## Films with (010) faces and their calculated density of states near the Fermi level, surface energy and work function

In this exercise we examine 10 films with (010) faces. The table reports their density of states near the Fermi level, surface energy and work function, each calculated with PBE as implemented in Quantum ESPRESSO.

```
crystal        crystal structure    film  DOS within 0.2 eV of the Fermi level (states/eV per atom)  surface energy (J/m²)  work function (eV)
TiMo4(010)                  Fmmm   6.8 Å                                                       1.21                  2.681               4.708
Ni3P2Cl2(010)               C2/m   4.7 Å                                                       0.82                  0.388               4.934
TaW(010)                    Cmmm   9.3 Å                                                       0.81                  2.701               4.738
InSb(010)                   Pmmn   6.1 Å                                                       0.69                  0.247               4.851
CaSb2(010)                P2_1/m  10.7 Å                                                       0.61                  0.550               3.989
MoSiGe(010)               P2_1/m   3.4 Å                                                       0.57                  1.832               4.508
Al6Co(010)                  Immm   3.8 Å                                                       0.48                  1.073               4.205
SrPb(010)                   Cmcm  18.6 Å                                                       0.44                  0.310               2.376
TaWN2(010)                Pmc2_1  11.7 Å                                                       0.38                  2.430               4.342
HfTiC2(010)                 Pmmn   4.5 Å                                                       0.15                  1.729               3.414
```

The density of states near the Fermi level ranges from 0.15 states/eV per atom for HfTiC2(010) to 1.21 states/eV per atom for TiMo4(010). A general tendency may be observed here: the higher the density of states near the Fermi level, the larger, as a rule, the work function. The tendency does not hold in every case. Compare TiMo4(010) and InSb(010): the former has the higher density of states near the Fermi level (1.21 states/eV per atom against 0.69 states/eV per atom), but its work function is smaller (4.708 eV against 4.851 eV). Consider, too, CaSb2(010) and TaWN2(010). Here CaSb2(010) has the higher density of states near the Fermi level, 0.61 states/eV per atom against 0.38 states/eV per atom, while its work function of 3.989 eV is smaller than that of TaWN2(010) (4.342 eV).